The following table gives the longitudinal speed of sound and elastic constant C12 for 9 crystals that contain fluorine. The values are results of PBE calculations run in SIESTA. No calculation is involved in the mean atomic mass, which is fixed by the chemical formula.

```
crystal                   longitudinal speed of sound (km/s)  mean atomic mass (u)  C12 (GPa)
AlF3 (R-3c)                                             6.06                  21.0     −44.26
K2LiAlF6 (Fm-3m)                                        5.41                  22.6      38.15
KF (rock salt)                                          4.78                  29.0      13.22
GaF3 (R-3c)                                             4.88                  31.7      −4.83
Rb2MnF6 (Fm-3m)                                         2.82                  37.8      13.17
KPdF3 (cubic perovskite)                                4.86                  40.5      47.98
CsGaF4 (I-4m2)                                          2.48                  46.4      11.33
SnF2 (fluorite)                                         4.25                  52.2      57.07
CsF (rock salt)                                         3.02                  76.0      15.04
```

The crystals AlF3 and CsGaF4 mark the two ends of the range in longitudinal speed of sound, with 6.06 km/s and 2.48 km/s, respectively. In general, the longitudinal speed of sound is lower where the mean atomic mass is higher. The trend does not hold for all pairs. The mean atomic mass of SnF2 is higher than that of Rb2MnF6 (52.2 u against 37.8 u), but its longitudinal speed of sound is higher (4.25 km/s against 2.82 km/s).